In the unnamed code, with HSE03, the density of states near the Fermi level, change in volume per atom and distance to the site's neighbours were calculated for 6 point defects in crystals that contain aluminium, and the table reports the results.

| crystal | crystal structure | defect | DOS within 0.4 eV of the Fermi level (states/eV per atom) | change in volume (%) | mean distance to neighbours (Å) |
|---|---|---|---|---|---|
| Ti3AlC | Pm-3m | Pb-doped, cell of 40 atoms | 0.53 | 0.781 | 3.001 |
| AlPt3 | I4/mcm | Pb-doped, cell of 32 atoms | 0.44 | 1.991 | 2.850 |
| AlCo | CsCl type | Ni-doped, cell of 32 atoms | 0.33 | 0.410 | 2.451 |
| Ti2AlC | P6_3/mmc | N-doped, cell of 32 atoms | 0.30 | -0.737 | 2.076 |
| AlNi | CsCl type | Sn-doped, cell of 32 atoms | 0.28 | 3.997 | 2.693 |
| TaAlCo2 | Heusler | W-doped, cell of 32 atoms | 0.17 | -0.430 | 2.542 |

Crystals with a larger distance to the site's neighbours mostly have a larger change in volume per atom as well. The tendency does not hold for Pb-doped Ti3AlC and Sn-doped AlNi. Of the two, Pb-doped Ti3AlC has the larger distance to the site's neighbours (3.001 Å against 2.693 Å), while its change in volume per atom is smaller: 0.781 % against 3.997 %. The change in volume per atom ranges from -0.737 % for N-doped Ti2AlC to 3.997 % for Sn-doped AlNi.